Computed maximum atomic spin moment and density of states near the Fermi level of crystals that contain iron

Below are 7 crystals that contain iron. Their maximum atomic spin moment and density of states near the Fermi level come from r2SCAN calculations carried out in GPAW. All structures were taken after a relaxation with PBEsol.

```
crystal       structure  max. spin moment of an atom (μB)  DOS within 0.2 eV of the Fermi level (states/eV per atom)
LaFeO3             R-3c                              3.51                                                        0.3
GaFe3        Cu3Au type                              2.53                                                        0.4
FeGe2            I4/mcm                              1.70                                                        0.4
Fe5Co2NiPt2      P4/mmm                              3.08                                                        0.6
FePt3        Cu3Au type                              3.44                                                        0.7
Fe3NiPt2         P4/mmm                              3.25                                                        0.9
Fe3Pb             Fm-3m                              2.80                                                        0.9
```

Of all entries, LaFeO3 has the largest maximum atomic spin moment (3.51 μB) and FeGe2 has the smallest (1.70 μB). The maximum atomic spin moment does not follow the density of states near the Fermi level in any clear way here.